**On the density of states near the Fermi level and maximum atomic spin moment of point defects in crystals that contain manganese**

For 16 point defects in crystals that contain manganese, the density of states near the Fermi level and maximum atomic spin moment were calculated in VASP with PBEsol, and the table collects the results.

| crystal | crystal structure | defect | DOS within 0.4 eV of the Fermi level (states/eV per atom) | max. spin moment of an atom (μB) |
|---|---|---|---|---|
| MnGa | P4/mmm | 12.5% Mo, +1.5% biaxial strain in the (001) plane | 0.59 | 2.6 |
| Mn2CrTe3 | C2/m | Li-doped, cell of 24 atoms | 0.56 | 3.8 |
| MnCuSb | I-4m2 | Cu-on-Sb antisite, cell of 24 atoms | 0.43 | 3.9 |
| MnAl2FeRh4 | P4/mmm | Mn-on-Al antisite (site 2 of 2), cell of 32 atoms | 0.54 | 3.6 |
| Mn3Ga | I4/mmm | Ga vacancy, cell of 31 atoms | 0.92 | 2.8 |
| NbMnC | Pnc2 | B-doped, cell of 24 atoms | 0.72 | 1.7 |
| BaMn2As2 | I4/mmm | As vacancy, cell of 24 atoms | 0.51 | 3.4 |
| VMnCS | P3m1 | 25% N | 0.71 | 2.2 |
| MnAuSn | half-Heusler | 12.5% Zn | 0.32 | 3.9 |
| MnAlCu2 | Heusler | Cu vacancy, cell of 31 atoms | 0.39 | 3.3 |
| Mn3Ge | Cu3Au type | Mn vacancy, cell of 31 atoms | 1.13 | 1.9 |
| MnCo6Pt | P4/mmm | 4.17% Zn | 1.45 | 2.3 |
| MnNiP | P-62m | 16.7% Cu | 0.66 | 2.2 |
| MnCo2Ge | Heusler | Fe-doped, cell of 32 atoms | 0.44 | 3.0 |
| MnPtSb | half-Heusler | As-doped, cell of 24 atoms | 0.30 | 3.9 |
| MnS | rock salt | Fe-doped, cell of 32 atoms | 0.67 | 3.9 |

A higher density of states near the Fermi level tended to go with a smaller maximum atomic spin moment. This did not hold for Fe-doped MnS and Fe-doped MnCo2Ge. Fe-doped MnS had a higher density of states near the Fermi level (0.67 states/eV per atom, against 0.44 states/eV per atom for Fe-doped MnCo2Ge), and yet its maximum atomic spin moment was larger: 3.9 μB against 3.0 μB.